The values of volume per atom and formation energy shown here for 12 crystals of space group Cm come from PBE calculations carried out in GPAW. No calculation is needed for the mean atomic mass, which is fixed by the chemical formula.

| crystal | volume per atom (Å³) | formation energy (eV/atom) | mean atomic mass (u) |
|---|---|---|---|
| Mg2SiGeO6 | 10.02 | -2.251 | 24.5 |
| Li3PSe3S | 22.60 | -0.809 | 40.1 |
| BaSrAlGa7 | 22.63 | -0.406 | 74.0 |
| Al4In2As3P3 | 23.90 | -0.434 | 54.6 |
| Ga5In2As7 | 25.46 | -0.310 | 78.8 |
| Zn7Hg2Te6S3 | 27.58 | -0.435 | 95.6 |
| Sr2Ge2As3Cl3 | 28.00 | -0.974 | 65.2 |
| Si2Ge3Sn5 | 28.99 | 0.074 | 86.8 |
| Al3In3Sb4As2 | 30.64 | -0.164 | 88.5 |
| GaCd2CuTe4 | 32.00 | -0.338 | 108.6 |
| BaSr3Pb4 | 38.65 | -0.574 | 153.6 |
| Cs5AgSeS2 | 44.35 | -0.843 | 101.7 |

The volume per atom and the mean atomic mass go roughly together in this table, in that a larger volume per atom usually comes with a higher mean atomic mass. Comparing Sr2Ge2As3Cl3 and Ga5In2As7 shows an exception. The volume per atom is larger for Sr2Ge2As3Cl3 (28.00 Å³) than for Ga5In2As7 (25.46 Å³). The mean atomic mass, however, is lower for Sr2Ge2As3Cl3 (65.2 u) than for Ga5In2As7 (78.8 u). Taking only the 3 crystals that contain germanium, the mean volume per atom is 22.34 Å³. For the others it is 29.76 Å³. The volume per atom ranges from 10.02 Å³ for Mg2SiGeO6 up to 44.35 Å³ for Cs5AgSeS2.